The table below lists the minimum direct gap and mean nearest-neighbour distance of 7 crystals of four elements. All values were calculated with PBE in VASP.

| crystal | minimum direct gap (eV) | mean nearest-neighbour distance (Å) |
|---|---|---|
| Zr2HfGeO8 (P-42m) | 3.840 | 1.9718 |
| HfCd2GeO6 (R3) | 2.013 | 2.0073 |
| SrLaGaO4 (I4mm) | 3.578 | 2.1287 |
| Sc2SnPbO6 (Pmn2_1) | 2.124 | 2.1351 |
| La2LuTaO7 (Cmmm) | 3.073 | 2.1591 |
| ZnCd2Se2S (Imm2) | 0.692 | 2.4927 |
| NaLuSeS (I4_1md) | 1.965 | 2.7347 |

NaLuSeS has the largest mean nearest-neighbour distance in the table (2.7347 Å), and Zr2HfGeO8 the smallest (1.9718 Å). The minimum direct gap and the mean nearest-neighbour distance tend to move in opposite directions here: a larger minimum direct gap usually comes with a smaller mean nearest-neighbour distance. Compare La2LuTaO7 with HfCd2GeO6. Although La2LuTaO7 has the larger minimum direct gap (3.073 eV versus 2.013 eV), its mean nearest-neighbour distance of 2.1591 Å is larger than the 2.0073 Å of HfCd2GeO6.